Listed below are the mean nearest-neighbour distance, elastic constant C13, longitudinal speed of sound and elastic constant C11 of 9 crystals of four elements, as calculated using SevenNet-0 and the SevenNet code.

```
crystal      structure  mean nearest-neighbour distance (Å)  C13 (GPa)  longitudinal speed of sound (km/s)  C11 (GPa)
Hf2SiGeO8          I-4                                 1.80     142.48                               6.613      398.5
Zn2Cd2SeS3        P3m1                                 2.44      40.41                               4.173       80.2
Zn2Be2SeS3        P3m1                                 2.23      40.12                               5.557      114.6
Ti2FeNiO6           R3                                 1.92      87.43                               5.919      214.3
TaMnMoP3            R3                                 2.39     155.18                               5.257      181.3
Y2ScAlO6         P-6m2                                 2.03     121.69                               7.486      230.8
AlGa3In2As6       P3m1                                 2.52      30.33                               3.975       82.1
KSrNb2O6        P4/mmm                                 2.20      88.35                               7.470      276.3
CoNiCuRu         I-4m2                                 2.56     186.78                               5.092      234.4
```

The longitudinal speed of sound tends to be lower where the mean nearest-neighbour distance is larger, although the trend is not strict. Not all crystals follow this pattern. The mean nearest-neighbour distance is larger for Y2ScAlO6 (2.03 Å) than for Hf2SiGeO8 (1.80 Å), whereas the longitudinal speed of sound of Y2ScAlO6 (7.486 km/s) is higher than that of Hf2SiGeO8 (6.613 km/s).

KSrNb2O6 and Ti2FeNiO6 likewise do not follow the tendency. With 2.20 Å, the mean nearest-neighbour distance of KSrNb2O6 is larger than the 1.92 Å of Ti2FeNiO6, but its longitudinal speed of sound (7.470 km/s) is higher than that of Ti2FeNiO6 (5.919 km/s). For Zn2Be2SeS3 and KSrNb2O6, the mean nearest-neighbour distance is almost equal (2.23 Å and 2.20 Å), but the longitudinal speed of sound is 5.557 km/s and 7.470 km/s, respectively. Of all entries, Y2ScAlO6 shows the highest longitudinal speed of sound, 7.486 km/s, and AlGa3In2As6 the lowest, 3.975 km/s.